# Crystals that contain carbon and their minimum direct gaps

Using SIESTA 5.4.2 at the LDA level, we obtain the minimum direct gaps for 7 crystals that contain carbon. The table below summarizes them. We take the crystal structures from relaxations carried out beforehand with HSE06+D3. The formula of each crystal fixes its mean atomic mass, so this column is not a computed result.

```
crystal   structure  mean atomic mass (u)  minimum direct gap (eV)
SiH9C3Cl     P2_1/m                     8                    5.660
GeH9C3Cl     P2_1/m                    11                    5.279
SnH9C3Cl     P2_1/m                    14                    4.691
TeH6C8         P2_1                    15                    2.018
H4C8N           P-1                     9                    1.578
HC4IN           P-1                    27                    1.464
H2C7S6          P-1                    19                    1.033
```

- The minimum direct gap spans a range from 1.033 eV for H2C7S6 to 5.660 eV for SiH9C3Cl.
- On the whole, the mean atomic mass falls as the minimum direct gap rises, although the trend admits exceptions.
- One exception concerns SnH9C3Cl and H4C8N: SnH9C3Cl has the larger minimum direct gap, 4.691 eV compared with 1.578 eV, but its mean atomic mass, 14 u, is higher than the 9 u of H4C8N.
- We see a steady fall in the minimum direct gap when a single element moves down its group: SiH9C3Cl 5.660 eV, GeH9C3Cl 5.279 eV, SnH9C3Cl 4.691 eV.